### Calculated values: electron affinity, ionisation energy and minimum direct gap of films that contain magnesium

The table lists the calculated electron affinity, ionisation energy and minimum direct gap of 11 films that contain magnesium, obtained with HSE06@PBE in GPAW 26.7.0. Before the calculations, each structure was relaxed with PBE.

| crystal | crystal structure | film | electron affinity (eV) | ionisation energy (eV) | minimum direct gap (eV) |
|---|---|---|---|---|---|
| MgSiN2(100) | Pna2_1 | 10.6 Å | 2.27 | 5.7 | 3.52 |
| Mg3ZnO4(100) | – | 8 Å, Mg at the surface | 2.24 | 6.2 | 4.42 |
| MgGeO3(001) | C2/m | 17.8 Å | 4.28 | 8.4 | 4.11 |
| SrMg2Bi2(11-20) | P-3m1 | 7.3 Å | 3.44 | 4.4 | 0.98 |
| CaMgC4(010) | Cm | 5.5 Å | 2.94 | 6.6 | 3.68 |
| KMgAs(100) | P4/nmm | 11.4 Å | 2.63 | 4.0 | 1.49 |
| MgZnO2(10-10) | R-3m | 4.4 Å | 3.10 | 5.6 | 2.50 |
| Mg4ZnS5(100) | C2/m | 10.6 Å | 3.40 | 5.7 | 2.27 |
| MgTe(110) | zinc blende | 9.2 Å | 3.03 | 6.3 | 3.30 |
| MgHg2SeS2(11-20) | P3m1 | 8.5 Å | 4.43 | 6.5 | 2.03 |
| MgBeO2(11-20) | P3m1 | 7.6 Å | 1.69 | 6.7 | 5.01 |

The ionisation energy is highest for MgGeO3(001) (8.4 eV) and lowest for KMgAs(100) (4.0 eV). Where the minimum direct gap is larger, the ionisation energy is mostly higher as well. Compared with MgHg2SeS2(11-20), MgSiN2(100) has the larger minimum direct gap (3.52 eV against 2.03 eV), yet its ionisation energy is lower, at 5.7 eV against 6.5 eV. The same holds for Mg3ZnO4(100) and CaMgC4(010): although the minimum direct gap of Mg3ZnO4(100) (4.42 eV) is larger than that of CaMgC4(010) (3.68 eV), the ionisation energy of Mg3ZnO4(100) (6.2 eV) is lower than that of CaMgC4(010) (6.6 eV).